Longitudinal speed of sound and density in crystals of space group R-3m, computed values

Each row is one of 12 crystals of space group R-3m. The columns give the longitudinal speed of sound and density. These are calculated values (PBEsol, VASP 6.6.1).

\begin{tabular}{lrr}
\hline
crystal & longitudinal speed of sound (km/s) & density (g/cm³) \\
\hline
Ta2MoB6 & 7.29 & 10.80 \\
Zr2HfB6 & 8.59 & 7.88 \\
TaNbC2 & 7.51 & 11.25 \\
Hf2VB6 & 7.83 & 9.56 \\
Sc3Zn2GaO8 & 7.40 & 4.79 \\
Re2W3 & 5.30 & 20.05 \\
LuZrN2 & 6.78 & 9.92 \\
LiSbS2 & 4.72 & 4.05 \\
ScGaCu2O4 & 6.41 & 5.38 \\
MgPd & 4.57 & 6.76 \\
MgSnN2 & 7.28 & 6.33 \\
Ta2Nb3 & 4.67 & 12.13 \\
\hline
\end{tabular}

Longitudinal speed of sound and density seem unrelated in this set of crystals. Neither follows the other in a clear way.